Below are calculated values of the defect formation energy and outward shift of the neighbours for 8 point defects in crystals that contain aluminium, obtained with SevenNet-0 in SevenNet.

\begin{tabular}{lrrrr}
\hline
crystal & crystal structure & defect & defect formation energy (eV) & mean outward shift of neighbours (Å) \\
\hline
AlGaIn2O6 & P-6m2 & Al-on-In antisite, cell of 30 atoms & -2.94 & -0.192 \\
LaYAl2O6 & R32 & La-on-Y antisite, cell of 40 atoms & -0.13 & 0.101 \\
AlCo & CsCl type & Co-on-Al antisite, cell of 32 atoms & 0.39 & 0.015 \\
AlAg & P4/mmm & Ag vacancy (next to 8 Ag and 4 Al), cell of 23 atoms & 0.54 & -0.038 \\
Al2SbAs & P-4m2 & Sb-on-As antisite, cell of 32 atoms & 0.62 & 0.163 \\
Al4CuRu & R-3m & Al-on-Ru antisite, cell of 24 atoms & 1.03 & 0.187 \\
Ti4AlInN2 & P-6m2 & In-on-Ti antisite (site 1 of 2), cell of 32 atoms & 3.27 & 0.093 \\
AlN & zinc blende & Al-on-N antisite, cell of 32 atoms & 7.20 & 0.438 \\
\hline
\end{tabular}

Across the table, the outward shift of the neighbours ranges from -0.192 Å for the Al-on-In antisite in AlGaIn2O6 to 0.438 Å for the Al-on-N antisite in AlN. There is a general tendency for the outward shift of the neighbours to be larger where the defect formation energy is higher. The Ag vacancy in AlAg and the La-on-Y antisite in LaYAl2O6 go against this tendency: with a defect formation energy of 0.54 eV, the Ag vacancy in AlAg exceeds the La-on-Y antisite in LaYAl2O6 (-0.13 eV) in this respect, yet its outward shift of the neighbours, -0.038 Å, is smaller than that of the La-on-Y antisite in LaYAl2O6, 0.101 Å.

The defect energies refer to neutral defects, with atoms exchanged with the pure elements.